Films that contain strontium and their surface energy and work function

Below are 10 films that contain strontium. For each, the surface energy and work function are given. The values come from PBE calculations in Quantum ESPRESSO.

<table>
<tr><th>crystal</th><th>crystal structure</th><th>film</th><th>surface energy (J/m²)</th><th>work function (eV)</th></tr>
<tr><td>Sr2PdO3(100)</td><td>Immm</td><td>5.4 Å</td><td>1.359</td><td>3.35</td></tr>
<tr><td>SrAl2Si2(10-11)</td><td>P-3m1</td><td>13.1 Å</td><td>0.880</td><td>4.12</td></tr>
<tr><td>Sr2ZnPdSi6(010)</td><td>Cm</td><td>6.6 Å</td><td>0.701</td><td>3.71</td></tr>
<tr><td>SrAg2Hg(001)</td><td>Cmcm</td><td>3.8 Å</td><td>0.641</td><td>4.06</td></tr>
<tr><td>Sr2Si(010)</td><td>Pnma</td><td>7.7 Å</td><td>0.615</td><td>2.73</td></tr>
<tr><td>SrGe2(11-20)</td><td>CdI2 type</td><td>6.3 Å</td><td>0.606</td><td>3.57</td></tr>
<tr><td>Sr2CuO3(001)</td><td>Immm</td><td>6.3 Å</td><td>0.583</td><td>2.14</td></tr>
<tr><td>Sr2Ge(110)</td><td>Pnma</td><td>6.6 Å</td><td>0.557</td><td>2.77</td></tr>
<tr><td>SrHg(110)</td><td>CsCl type</td><td>14.2 Å</td><td>0.491</td><td>2.85</td></tr>
<tr><td>SrCa(101)</td><td>P4/mmm</td><td>13.4 Å</td><td>0.404</td><td>2.69</td></tr>
</table>

The largest work function belongs to SrAl2Si2(10-11), at 4.12 eV. The smallest work function belongs to Sr2CuO3(001), at 2.14 eV. The work function and the surface energy tend to rise together. A larger work function usually comes with a higher surface energy. Compare SrAg2Hg(001) and Sr2PdO3(100). The work function of SrAg2Hg(001) is larger: 4.06 eV against 3.35 eV. But its surface energy is lower: 0.641 J/m² against 1.359 J/m².